### Results for crystals of four elements: density and mean nearest-neighbour distance

Using the unnamed code with PBEsol, we obtained the density and mean nearest-neighbour distance of 12 crystals of four elements, listed in the table below. Mean atomic masses are taken from the formulas and do not depend on the calculations.

\begin{tabular}{lrrrr}
\hline
crystal & structure & density (g/cm³) & mean atomic mass (u) & mean nearest-neighbour distance (Å) \\
\hline
Hf2TiNbSi4 & Pm & 8.034 & 76 & 2.52 \\
ZrHf2TiSi4 & Pmm2 & 7.585 & 76 & 2.65 \\
HfV2WO8 & Cmm2 & 7.551 & 49 & 1.94 \\
Lu2ScAlO6 & R3 & 7.404 & 52 & 2.01 \\
BaSrRu2O6 & Amm2 & 7.015 & 52 & 2.10 \\
ScGa2InO6 & Cm & 5.655 & 40 & 1.94 \\
Zn2SnTe2Se & Cm & 5.534 & 97 & 2.61 \\
Zr2Hf2SnS10 & R-3m & 5.422 & 65 & 2.58 \\
YAl3In2N6 & Cm & 5.100 & 40 & 1.96 \\
Na8TiSn3O12 & C2 & 4.550 & 32 & 2.14 \\
KScCuO3 & Imm2 & 4.475 & 33 & 1.99 \\
ScGaN2O8 & P-4 & 3.099 & 23 & 1.46 \\
\hline
\end{tabular}

The mean atomic mass and the mean nearest-neighbour distance tend to move together. Where the mean atomic mass is higher, the mean nearest-neighbour distance is mostly larger too. An exception appears between HfV2WO8 (mean atomic mass 49 u, mean nearest-neighbour distance 1.94 Å) and Na8TiSn3O12 (mean atomic mass 32 u, mean nearest-neighbour distance 2.14 Å). The mean atomic mass is higher for HfV2WO8, but its mean nearest-neighbour distance is smaller. The mean nearest-neighbour distance is largest for ZrHf2TiSi4 at 2.65 Å and smallest for ScGaN2O8 at 1.46 Å.